### Comparison of films that contain germanium by calculated electron affinity, ionisation energy and minimum direct gap

Calculations with HSE06 in the unnamed code were carried out for 10 films that contain germanium. The resulting electron affinity, ionisation energy and minimum direct gap are summarized in the table. The crystal structures had previously been relaxed with r2SCAN.

| crystal | crystal structure | film | electron affinity (eV) | ionisation energy (eV) | minimum direct gap (eV) |
|---|---|---|---|---|---|
| BaAlGeF(101) | P4/nmm | 11.6 Å | 2.04 | 2.250 | 0.2 |
| HfGeSe(100) | P4/nmm | 7.4 Å | 4.42 | 4.595 | 0.2 |
| HgGeS(11-20) | P3m1 | 8.9 Å | 4.27 | 5.327 | 1.5 |
| TiNiGe(110) | half-Heusler | 11.9 Å | 3.78 | 4.320 | 0.6 |
| Cu2GeS3(010) | Imm2 | 22.1 Å | 4.61 | 5.303 | 0.7 |
| Cu2GeTeS2(100) | Imm2 | 7.8 Å | 4.44 | 5.600 | 1.2 |
| Si6GeC(11-20) | R3m | 3.7 Å | 4.31 | 5.387 | 1.3 |
| Si2GeSn(11-20) | R3m | 8.3 Å, H-capped | 3.12 | 4.922 | 1.8 |
| Mg2Ge(110) | antifluorite | 11.2 Å | 3.55 | 4.133 | 0.7 |
| CuGeAsSe(11-20) | R3m | 3.9 Å | 4.01 | 5.709 | 1.7 |

Crystals with a larger minimum direct gap tend to have a higher ionisation energy as well. One deviation is seen for Si2GeSn(11-20) compared with Cu2GeTeS2(100): the minimum direct gap is larger for Si2GeSn(11-20) (1.8 eV) than for Cu2GeTeS2(100) (1.2 eV), whereas the ionisation energy of Si2GeSn(11-20) (4.922 eV) is lower than that of Cu2GeTeS2(100) (5.600 eV).